# Table of volume per atom, Fermi velocity and density of states near the Fermi level for crystals that contain copper

The values below were calculated, not measured. They cover volume per atom, Fermi velocity and density of states near the Fermi level for 8 crystals that contain copper and were obtained with r2SCAN+SOC in the unnamed plane-wave code.

```
crystal	structure	volume per atom (Å³)	mean Fermi velocity (×10⁵ m/s)	DOS within 0.2 eV of the Fermi level (states/eV per atom)
La2CuAu	P4/mmm	25.497	4.566	0.8
LaCu2	P6/mmm	20.602	5.643	0.6
CuAuSn2	P-3m1	20.553	11.644	0.3
BaNiCu2	R3m	20.498	4.914	0.5
Ti2AlCu	P3m1	15.427	2.903	0.5
CuAg	Pmmn	14.557	10.334	0.3
ScCu3	I4/mmm	13.875	5.420	0.4
Cu3Ge	I4/mmm	12.365	8.930	0.2
```

A tendency showed between density of states near the Fermi level and volume per atom: the two mostly rose together. The comparison of Ti2AlCu with CuAuSn2 ran the other way. With 0.5 states/eV per atom against 0.3 states/eV per atom, Ti2AlCu had the higher density of states near the Fermi level, yet its volume per atom of 15.427 Å³ was smaller than the 20.553 Å³ of CuAuSn2.